Here we look at 11 films that contain scandium. For each one, the electron affinity, surface energy and band gap were computed with PBEsol, using VASP, and the results are collected in the table.

```
crystal            crystal structure    film  electron affinity (eV)  surface energy (J/m²)  band gap (eV)
ScBN2(11-20)                    P3m1   9.1 Å                   1.502                  -1.60          1.093
LiScTe4(001)                  P2_1/c  13.9 Å                   4.402                   0.33          0.516
ScBSe3(100)                    I-4m2   3.6 Å                   4.685                   0.46          0.443
ScAlIn2As4(11-20)               P3m1   8.4 Å                   3.993                   0.58          1.212
NaScZn4N4(100)                  P2/m  11.5 Å                   2.882                   0.76          0.798
Sc2O3(11-20)                     R3m  10.2 Å                   1.502                   0.80          3.792
ScInO3(100)                     C2/m  23.0 Å                   4.114                   0.99          2.085
YSc2InN4(100)                 I4/mmm   9.3 Å                   2.824                   1.02          0.914
ScAl2GaO6(10-10)               P-3m1   5.4 Å                   4.213                   1.09          2.231
Sc2AlN3(001)                    Immm  13.7 Å                   2.819                   2.82          0.566
Sc3In2N5(100)                   C2/m   9.3 Å                   3.565                   2.92          0.156
```

The electron affinity and the surface energy do not follow each other in any clear way across these crystals. For surface energy, the table runs from -1.60 J/m² for ScBN2(11-20) up to 2.92 J/m² for Sc3In2N5(100).